For 8 point defects in crystals that contain nitrogen we calculated the maximum atomic spin moment and gap between filled and empty levels with r2SCAN in GPAW, and the table collects the results. Before any of this, the structures had already been relaxed with PBEsol.

\begin{tabular}{lrrrr}
\hline
crystal & crystal structure & defect & max. spin moment of an atom (μB) & gap between filled and empty levels (eV) \\
\hline
AgBC4N4 & P-43m & Al-doped, cell of 40 atoms & 0.31 & 1.63 \\
Si2N2O & Cmc2\_1 & 25\% P & 0.31 & 1.31 \\
LaBN2 & P-1 & B interstitial, cell of 25 atoms & 0.08 & 0.42 \\
GaAlN2 & R3m & Pb-doped, cell of 28 atoms & 0.12 & 0.04 \\
Si3N4 & I-43d & Al-doped, cell of 28 atoms & 0.04 & 0.00 \\
Ge3N4 & I-43d & N vacancy, cell of 27 atoms & 0.09 & 0.00 \\
Hf3N4 & Fd-3m & far pair of Al dopants, cell of 28 atoms & 0.06 & 0.00 \\
AlB2N3 & P3m1 & 25\% Si & 0.16 & 0.00 \\
\hline
\end{tabular}

As a rough pattern, crystals with a larger maximum atomic spin moment also tend to have a larger gap between filled and empty levels, though not every pair follows it. AlB2N3 with 25% Si and the B interstitial in LaBN2 go against the trend. AlB2N3 with 25% Si has the larger maximum atomic spin moment of the two (0.16 μB versus 0.08 μB), but its gap between filled and empty levels of 0.00 eV is smaller than the 0.42 eV we get for the B interstitial in LaBN2.